We consider 9 films with (101) faces. Their net spin moment per atom and density of states near the Fermi level were calculated with the unnamed plane-wave code at the r2SCAN level and are listed below. The calculations use structures that had previously been relaxed with PBEsol.

```
crystal,crystal structure,film,net moment per atom (μB),DOS within 0.2 eV of the Fermi level (states/eV per atom)
EuFe2As2(101),I4/mmm,11.0 Å,2.288,0.88
FeNi(101),P4/mmm,10.1 Å,1.791,0.68
Fe3Ni5Ru2(101),–,"10 Å, Ru at the surface",1.379,0.63
Ba3Mn6Sb2P4(101),–,"11 Å, Sb at the surface",1.013,0.59
Ba3Mn6As2P4(101),–,"11 Å, As at the surface",0.947,0.50
BaMn2P2(101),I4/mmm,10.8 Å,0.933,0.49
KFe2As2(101),I4/mmm,7.1 Å,0.821,0.61
BaCr2As2(101),I4/mmm,7.6 Å,0.728,0.43
Co5Si3Ge2(101),P4/mmm,10.8 Å,0.226,0.44
```

The net spin moment per atom ranges from 0.226 μB for Co5Si3Ge2(101) to 2.288 μB for EuFe2As2(101). A tendency can be seen in the table: a higher density of states near the Fermi level mostly comes with a larger net spin moment per atom.

KFe2As2(101) and Ba3Mn6As2P4(101) form an exception: with density of states near the Fermi level values of 0.61 states/eV per atom and 0.50 states/eV per atom, the net spin moment per atom of KFe2As2(101) (0.821 μB) is smaller than that of Ba3Mn6As2P4(101) (0.947 μB). For the 4 crystals that contain iron, the net spin moment per atom averages 1.570 μB, against 0.769 μB for the other crystals.